# Overview of density of states near the Fermi level and lattice parameter a in crystals of space group P-62m that contain phosphorus

Each of the 6 crystals of space group P-62m that contain phosphorus in the table was calculated with r2SCAN in VASP, and the columns give the resulting density of states near the Fermi level and lattice parameter a.

| crystal | DOS within 0.2 eV of the Fermi level (states/eV per atom) | a (Å) |
|---|---|---|
| MnFeP | 0.30 | 6.1057 |
| TiCrP | 0.50 | 6.3807 |
| Ni2P | 0.57 | 5.8127 |
| Hf2P | 0.60 | 7.0558 |
| ZrRuP | 0.61 | 6.4482 |
| Ti2P | 0.81 | 6.6053 |

The density of states near the Fermi level generally follows the lattice parameter a: a larger lattice parameter a mostly comes with a higher density of states near the Fermi level. Against this tendency, MnFeP combines a larger lattice parameter a than Ni2P (6.1057 Å against 5.8127 Å) with a density of states near the Fermi level that is lower (0.30 states/eV per atom against 0.57 states/eV per atom). The largest lattice parameter a in the table belongs to Hf2P (7.0558 Å), the smallest to Ni2P (5.8127 Å).